### Crystals that contain aluminium compared by effective hole mass, minimum direct gap and density

Calculations with r2SCAN in the unnamed code give the effective hole mass, minimum direct gap and density shown here. The set holds 13 crystals that contain aluminium.

```
crystal,hole mass (mₑ),minimum direct gap (eV),density (g/cm³)
ZrAl2O5 (Cmcm),1.2,5.489,4.193
Al4GaN5 (I-4),0.6,4.239,3.876
TaAlO4 (P-4m2),1.0,3.509,7.668
AlGa7N8 (Cm),0.5,2.640,5.785
Al4GaAsP4 (R3m),0.3,2.271,2.984
Al2AsP (P-4m2),0.3,1.818,3.061
BeAl2SiP4 (I-42m),0.4,1.629,2.393
Al2Cu2TeS3 (C2),0.6,1.617,4.127
Al4SbAsP2 (I-42m),0.3,1.427,3.291
Al3SbAs2 (P3m1),0.3,1.212,3.905
AlGaIn2N4 (Cm),0.3,1.111,6.086
AlGaIn4N6 (Cm),0.3,0.798,6.386
Al5Ga3As4P4 (Cm),0.2,0.713,3.598
```

Look at effective hole mass and minimum direct gap side by side. A larger effective hole mass usually comes with a larger minimum direct gap. Not every crystal fits. Al2Cu2TeS3 has a larger effective hole mass than Al4GaAsP4 (0.6 mₑ against 0.3 mₑ), but a smaller minimum direct gap (1.617 eV against 2.271 eV). The largest minimum direct gap belongs to ZrAl2O5 (5.489 eV). The smallest minimum direct gap belongs to Al5Ga3As4P4 (0.713 eV).